Here are 9 single layers. Their minimum direct gap and mean nearest-neighbour distance were calculated with PBE in VASP 6.6.1.

| crystal | minimum direct gap (eV) | mean nearest-neighbour distance (Å) |
|---|---|---|
| Hg2MoO4 | 2.26 | 1.92 |
| Co2Br3Cl3 | 1.04 | 2.31 |
| CrCl3 | 1.96 | 2.36 |
| NbIrS4 | 0.44 | 2.42 |
| SiPbAs2 | 0.16 | 2.48 |
| Hf3SeS5 | 1.22 | 2.56 |
| HgSnS2 | 0.48 | 2.58 |
| GaSbSe3 | 1.08 | 2.70 |
| ScInTeSe2 | 1.32 | 2.78 |

Hg2MoO4 has the largest minimum direct gap (2.26 eV), SiPbAs2 the smallest (0.16 eV). There is no clear relation between the mean nearest-neighbour distance and the minimum direct gap in this table. The 3 crystals that contain sulfur have a mean minimum direct gap of 0.71 eV, the others 1.30 eV.